I ran WC calculations in GPAW 26.7.0 for 13 crystals of space group P-3m1, and the table collects the resulting density of states near the Fermi level and formation energy.

```
crystal,DOS within 0.2 eV of the Fermi level (states/eV per atom),formation energy (eV/atom)
HfTi2C3,0.15,-0.8996
ZrTi2C3,0.15,-0.8745
Ti2TaC3,0.26,-0.8738
Ti2NbC3,0.28,-0.8496
Ti2VC3,0.34,-0.7816
Ga3Pt2,0.23,-0.6205
Ta2VC3,0.40,-0.5845
Nb2VC3,0.43,-0.5647
In3Pt2,0.24,-0.4975
CuAgSn2,0.34,-0.0403
In2CuAg,0.42,0.0163
CuAgSb2,0.43,0.0363
CuAgGe2,0.35,0.1009
```

Going down the group in the series Ti2VC3 0.34 states/eV per atom, Ti2NbC3 0.28 states/eV per atom, Ti2TaC3 0.26 states/eV per atom, the density of states near the Fermi level falls at every step. If you compare densities of states near the Fermi level and formation energies, the crystals with the higher densities of states near the Fermi level mostly also have the higher formation energies. An example that does not fit is Ti2VC3 against In3Pt2: 0.34 states/eV per atom against 0.24 states/eV per atom in density of states near the Fermi level, but −0.7816 eV/atom against −0.4975 eV/atom in formation energy, so the formation energy of Ti2VC3 is lower. Nb2VC3 and CuAgGe2 are another exception: Nb2VC3 has the higher density of states near the Fermi level of the two (0.43 states/eV per atom against 0.35 states/eV per atom), yet its formation energy is lower, at −0.5647 eV/atom compared with 0.1009 eV/atom for CuAgGe2. Splitting the table helps here: the 5 crystals that contain titanium average 0.24 states/eV per atom in density of states near the Fermi level, the others 0.35 states/eV per atom.